The following table holds maximum zone-centre phonon frequency without LO shift, formation energy and bulk modulus of 8 crystals that contain calcium, as computed with PBE in VASP.

```
crystal	structure	max. phonon at Γ, no LO shift (cm⁻¹)	formation energy (eV/atom)	bulk modulus (GPa)
CaCd	CsCl type	139.31	-0.3659	32.1
CsCaIBr2	Pmma	184.38	-1.9556	17.8
Sr3CaSe4	Cmmm	192.83	-2.0458	42.8
Ca6BiPCl6	P4/mmm	312.97	-1.9101	34.4
Ca3PbF8	Pm-3m	378.25	-3.5298	75.0
CaZn3O4	Amm2	562.52	-1.7293	100.1
BaCaZr2O6	Pmm2	719.69	-3.2632	126.3
Ba2CaWO6	I4/m	788.38	-2.8305	111.2
```

Among these crystals, BaCaZr2O6 shows the highest bulk modulus (126.3 GPa), while CsCaIBr2 shows the lowest (17.8 GPa). We see a general tendency for a higher bulk modulus to go with a higher maximum zone-centre phonon frequency without LO shift.

CaCd and CsCaIBr2 do not fit the tendency. With the higher bulk modulus (32.1 GPa against 17.8 GPa), CaCd still has the lower maximum zone-centre phonon frequency without LO shift (139.31 cm⁻¹ against 184.38 cm⁻¹). Averaged over the 3 crystals that contain oxygen, the bulk modulus is 112.5 GPa, against 40.4 GPa for the rest.